The following entries cover 8 crystals of space group Pm. Their band gap and effective electron mass are calculated values, obtained with RPBE in GPAW. The crystal structures had previously been relaxed with PBEsol. The mean atomic mass requires no calculation beyond the formula itself.

| crystal | band gap (eV) | electron mass (mₑ) | mean atomic mass (u) |
|---|---|---|---|
| Hf3Si2GeN8 | 2.058 | 0.43 | 55.45 |
| Al5Ga2InSb2As6 | 0.729 | 0.08 | 67.64 |
| Sc3GaIn2N6 | 1.562 | 0.29 | 43.19 |
| Al3InSb2As2 | 0.748 | 0.14 | 73.64 |
| Al6Sb5As | 0.825 | 0.15 | 70.47 |
| ZrZnAl2N4 | 2.491 | 0.35 | 33.32 |
| ScGa3In2N6 | 0.648 | 0.26 | 47.32 |
| Zn2CdHgTe2Se2 | 0.390 | 0.05 | 107.11 |

A larger band gap generally goes with a larger effective electron mass in this table, with some exceptions. One exception is Al3InSb2As2: its band gap of 0.748 eV is larger than the 0.648 eV of ScGa3In2N6, but its effective electron mass, 0.14 mₑ, is smaller than that of ScGa3In2N6, 0.26 mₑ.

The effective electron mass ranges from 0.05 mₑ for Zn2CdHgTe2Se2 to 0.43 mₑ for Hf3Si2GeN8. A mean effective electron mass of 0.33 mₑ is found for the 4 crystals that contain nitrogen, and one of 0.11 mₑ for the remainder.

As a rule, RPBE gives band gaps smaller than the measured values.